The table lists the minimum direct gap, effective electron mass and effective hole mass of 6 crystals of space group Cc, calculated with mBJ in VASP. All calculations use structures relaxed earlier with PBEsol.

```
crystal  minimum direct gap (eV)  electron mass (mₑ)  hole mass (mₑ)
InAgSeS                      1.2               0.178           0.459
GaAgSeS                      1.8               0.212           0.581
AlAgSeS                      2.6               0.251           0.879
Zn4SiS6                      3.1               0.354           0.823
SrGa2O4                      5.2               0.468           2.027
BiSbSe3                      1.1               0.478           0.552
```

The tendency is clear but not strict: a larger effective hole mass usually means a larger minimum direct gap. An exception: AlAgSeS, with effective hole mass 0.879 mₑ, has a minimum direct gap of 2.6 eV, while Zn4SiS6, with effective hole mass 0.823 mₑ, has 3.1 eV. So AlAgSeS has the larger effective hole mass, but its minimum direct gap is smaller.